### Calculated degrees of spin polarisation near the Fermi level for crystals that contain selenium

Using SIESTA 5.4.2 and LDA, I worked out the degrees of spin polarisation near the Fermi level of 11 crystals that contain selenium. The results are gathered in the table. The atomic positions and cells had been relaxed with rev-vdW-DF2 before I ran these calculations. Unlike the other values, the mean atomic mass comes straight from the chemical formula.

<table>
<tr><th>crystal</th><th>structure</th><th>mean atomic mass (u)</th><th>degree of spin polarisation (%)</th></tr>
<tr><td>TiVSe3S</td><td>P3m1</td><td>61</td><td>16.69</td></tr>
<tr><td>VWSeS3</td><td>P3m1</td><td>68</td><td>31.59</td></tr>
<tr><td>ZrVSe3S</td><td>P3m1</td><td>69</td><td>65.09</td></tr>
<tr><td>VPtSe3S</td><td>P3m1</td><td>86</td><td>77.04</td></tr>
<tr><td>VPt2Se3S3</td><td>P3m1</td><td>86</td><td>73.79</td></tr>
<tr><td>VPtSe4</td><td>P-3m1</td><td>94</td><td>76.66</td></tr>
<tr><td>V2Te3Se</td><td>P3m1</td><td>94</td><td>27.99</td></tr>
<tr><td>ReSnSe4</td><td>P-3m1</td><td>103</td><td>37.73</td></tr>
<tr><td>ReWSe4</td><td>P-6m2</td><td>114</td><td>4.65</td></tr>
<tr><td>VWTe3Se</td><td>P3m1</td><td>116</td><td>39.69</td></tr>
<tr><td>PtReSe4</td><td>P3m1</td><td>116</td><td>61.40</td></tr>
</table>

Of all the crystals in the table, VPtSe3S has the highest degree of spin polarisation near the Fermi level, 77.04 %. The lowest degree of spin polarisation near the Fermi level, 4.65 %, belongs to ReWSe4. Knowing the degree of spin polarisation near the Fermi level of a crystal in this table does not help much in guessing its mean atomic mass. Averaging the degree of spin polarisation near the Fermi level gives 72.22 % for the 4 crystals that contain platinum and 31.92 % for all the others.